Summary of mean nearest-neighbour distance, formation energy and density for crystals that contain titanium

For 7 crystals that contain titanium, the mean nearest-neighbour distance, formation energy and density were calculated with MACE-MPA-0 in MACE 0.3.16. The results are given in the following table. Unlike the other columns, the mean atomic mass derives from the chemical formula alone.

```
crystal      structure  mean nearest-neighbour distance (Å)  formation energy (eV/atom)  density (g/cm³)  mean atomic mass (u)
ZrTi3O8           P3m1                               1.8327                       -3.17             1.90                 30.23
HfTiO4            Pmmn                               1.9759                       -3.33             7.43                 48.39
HfTiO4          P2_1/c                               1.9854                       -3.42             6.89                 48.39
TiTaNb5N7           Cm                               2.1511                       -1.08             8.69                 56.53
HfTiMoC         P6_3mc                               2.3210                       -0.26             9.34                 83.58
Ti2Ta2Si3Ge       Pmm2                               2.5442                       -0.37             8.05                 76.81
TiAs          P6_3/mmc                               2.6107                       -0.87             5.79                 61.39
```

The data indicate that mean nearest-neighbour distance and mean atomic mass tend to increase together. A larger mean nearest-neighbour distance is mostly accompanied by a higher mean atomic mass. The tendency is not followed by TiAs and HfTiMoC. Here TiAs has the larger mean nearest-neighbour distance, 2.6107 Å compared with 2.3210 Å, while its mean atomic mass of 61.39 u is lower than the value of 83.58 u for HfTiMoC. At 2.6107 Å, the mean nearest-neighbour distance of TiAs is the largest in this set. That of ZrTi3O8, at 1.8327 Å, is the smallest. It should be kept in mind that these calculations do not show whether every crystal listed can be made. Some are known only on paper.